Computed minimum direct gaps for a set of crystals of three elements

Calculations with r2SCAN+rVV10+SOC in the unnamed code supply the minimum direct gaps of the 8 crystals of three elements gathered in the following table. The structures used here had been relaxed beforehand with rVV10. Unlike the other columns, the mean atomic mass comes from the formula, not from the calculations.

```json
[
  {"crystal": "In2Ge2O5 (P-3m1)", "mean atomic mass (u)": 50.54, "minimum direct gap (eV)": 0.60},
  {"crystal": "Lu2Ge2O5 (P-3m1)", "mean atomic mass (u)": 63.91, "minimum direct gap (eV)": 1.05},
  {"crystal": "Y2Ge2O5 (P-3m1)", "mean atomic mass (u)": 44.79, "minimum direct gap (eV)": 1.11},
  {"crystal": "MoTeS (Cm)", "mean atomic mass (u)": 85.20, "minimum direct gap (eV)": 1.15},
  {"crystal": "BePbS2 (P-6m2)", "mean atomic mass (u)": 70.08, "minimum direct gap (eV)": 1.24},
  {"crystal": "Ge2SeS (P2_1/m)", "mean atomic mass (u)": 64.07, "minimum direct gap (eV)": 1.44},
  {"crystal": "BeSnS2 (P-6m2)", "mean atomic mass (u)": 47.96, "minimum direct gap (eV)": 1.50},
  {"crystal": "GeSnF4 (P2_1)", "mean atomic mass (u)": 44.56, "minimum direct gap (eV)": 4.42}
]
```

At the top of the range in minimum direct gap stands GeSnF4 with 4.42 eV, while In2Ge2O5, with 0.60 eV, sits at the bottom. No clear connection between the minimum direct gap and the mean atomic mass appears in these data. On average, the minimum direct gap is 0.92 eV for the 3 crystals that contain oxygen, against 1.95 eV for the rest.